**Calculated c-axis Drude plasma energy and transverse speed of sound for crystals of space group P-6m2**

The table gives calculated values of the c-axis Drude plasma energy and transverse speed of sound for 15 crystals of space group P-6m2. The calculations were done in the unnamed code with r2SCAN.

| crystal | c-axis Drude plasma energy (eV) | transverse speed of sound (km/s) |
|---|---|---|
| SrCdSi | 2.063 | 2.6 |
| BaAlSi | 2.308 | 3.3 |
| Ta2AsP | 2.484 | 3.3 |
| Nb2SiC | 2.227 | 3.3 |
| CuRu3 | 5.300 | 3.3 |
| RhRu3 | 6.261 | 3.8 |
| Nb2AsP | 2.537 | 4.0 |
| TaW2C3 | 1.898 | 4.0 |
| TaMoN2 | 5.503 | 4.0 |
| Mo2AsP | 5.914 | 4.0 |
| Ta2NbCN2 | 1.726 | 4.2 |
| Mo2SiP | 4.343 | 4.3 |
| VWN2 | 5.600 | 4.5 |
| Nb2VCN2 | 1.581 | 5.1 |
| TiMoN2 | 2.902 | 5.6 |

For this set of crystals, the c-axis Drude plasma energy does not follow the transverse speed of sound in any obvious way. The c-axis Drude plasma energy ranges from 1.581 eV for Nb2VCN2 up to 6.261 eV for RhRu3. The mean c-axis Drude plasma energy is 1.858 eV for the 4 crystals that contain carbon and 4.110 eV for the others.